Each row is one of 14 gallium vacancies. The columns give the outward shift of the neighbours and maximum shift of a host atom. These are calculated values, obtained with PET-OMat-S in UPET.

\begin{tabular}{lrrrr}
\hline
crystal & crystal structure & defect & mean outward shift of neighbours (Å) & max. shift of a host atom (Å) \\
\hline
GaN & wurtzite & Ga vacancy, cell of 35 atoms & 0.205 & 0.206 \\
Ga3InO6 & R3 & Ga vacancy (site 2 of 3), cell of 39 atoms & 0.196 & 0.227 \\
AlGaO3 & R3c & Ga vacancy, cell of 39 atoms & 0.164 & 0.221 \\
SrGa2NiPt & P4/nmm & Ga vacancy (4-fold site), cell of 29 atoms & 0.066 & 0.104 \\
AlGa5Sb3P3 & P3m1 & Ga vacancy (site 4 of 5), cell of 35 atoms & 0.066 & 0.142 \\
GaMo3 & Pm-3n & Ga vacancy, cell of 31 atoms & -0.040 & 0.040 \\
GaP & zinc blende & Ga vacancy, cell of 31 atoms & -0.128 & 0.128 \\
AlGa5As6 & Pm & Ga vacancy (site 1 of 5), cell of 23 atoms & -0.132 & 0.262 \\
GaIn2SbAs2 & P3m1 & Ga vacancy (next to 1 As and 3 Sb), cell of 47 atoms & -0.241 & 0.416 \\
GaInAs2 & P-4m2 & Ga vacancy, cell of 31 atoms & -0.251 & 0.275 \\
Ga4Sb3As & R3m & Ga vacancy (site 3 of 4), cell of 31 atoms & -0.264 & 0.380 \\
Ga6Sb3As2P & Pm & Ga vacancy (site 2 of 6), cell of 23 atoms & -0.275 & 0.343 \\
AlGa3B2P6 & Cm & Ga vacancy (site 1 of 2), cell of 35 atoms & -0.297 & 0.661 \\
Ba2GaSnP & P2\_1/m & Ga vacancy, cell of 29 atoms & -1.918 & 1.921 \\
\hline
\end{tabular}

Sorting by maximum shift of a host atom roughly reverses the order by outward shift of the neighbours. Crystals with a larger maximum shift of a host atom mostly have a smaller outward shift of the neighbours. The trend does not hold for the Ga vacancy in GaN and the Ga vacancy in GaMo3. Maximum shift of a host atom: 0.206 Å for the Ga vacancy in GaN, 0.040 Å for the Ga vacancy in GaMo3. Outward shift of the neighbours: 0.205 Å for the Ga vacancy in GaN, -0.040 Å for the Ga vacancy in GaMo3. So the Ga vacancy in GaN has the larger maximum shift of a host atom, but its outward shift of the neighbours is larger. The outward shift of the neighbours is largest for the Ga vacancy in GaN and smallest for the Ga vacancy in Ba2GaSnP. The values are 0.205 Å and -1.918 Å.